For this report I calculated the minimum direct gap, ionisation energy, surface energy and electron affinity of 11 films that contain lithium with r2SCAN, using GPAW, and the results are collected in the table.

<table>
<tr><th>crystal</th><th>crystal structure</th><th>film</th><th>minimum direct gap (eV)</th><th>ionisation energy (eV)</th><th>surface energy (J/m²)</th><th>electron affinity (eV)</th></tr>
<tr><td>LiBr(001)</td><td>rock salt</td><td>8.3 Å</td><td>5.75</td><td>6.909</td><td>0.165</td><td>1.24</td></tr>
<tr><td>Li2InSbSe4(100)</td><td>I-4m2</td><td>11.1 Å</td><td>0.62</td><td>4.798</td><td>0.169</td><td>4.61</td></tr>
<tr><td>LiAgCl2(10-10)</td><td>R-3m</td><td>5.4 Å</td><td>2.87</td><td>6.238</td><td>0.288</td><td>3.37</td></tr>
<tr><td>Li2HCl(11-20)</td><td>R-3m</td><td>15.0 Å</td><td>4.38</td><td>5.767</td><td>0.292</td><td>1.46</td></tr>
<tr><td>LiH(001)</td><td>rock salt</td><td>22.1 Å</td><td>3.24</td><td>4.327</td><td>0.365</td><td>1.38</td></tr>
<tr><td>LiGaSe2(110)</td><td>I-42d</td><td>8.3 Å</td><td>2.85</td><td>6.317</td><td>0.459</td><td>3.47</td></tr>
<tr><td>LiCuS(11-20)</td><td>P6_3/mmc</td><td>3.9 Å</td><td>2.73</td><td>4.210</td><td>0.516</td><td>1.48</td></tr>
<tr><td>Li2S(110)</td><td>antifluorite</td><td>8.1 Å</td><td>4.11</td><td>5.615</td><td>0.580</td><td>1.51</td></tr>
<tr><td>Li4PH(001)</td><td>I4_1/a</td><td>12.1 Å</td><td>1.90</td><td>3.453</td><td>0.711</td><td>1.73</td></tr>
<tr><td>LiMgAs(110)</td><td>half-Heusler</td><td>11.0 Å</td><td>1.87</td><td>4.755</td><td>0.751</td><td>2.88</td></tr>
<tr><td>LiBC(11-20)</td><td>P6_3/mmc</td><td>6.9 Å</td><td>1.35</td><td>4.597</td><td>2.878</td><td>3.24</td></tr>
</table>

The minimum direct gap ranges from 0.62 eV for Li2InSbSe4(100) to 5.75 eV for LiBr(001). Crystals with a larger minimum direct gap mostly have a smaller electron affinity, though this is a tendency and not a strict rule. I noticed at least one case that does not fit. With 2.87 eV, the minimum direct gap of LiAgCl2(10-10) is larger than the 1.90 eV of Li4PH(001), but the electron affinity of LiAgCl2(10-10) is larger, at 3.37 eV against 1.73 eV.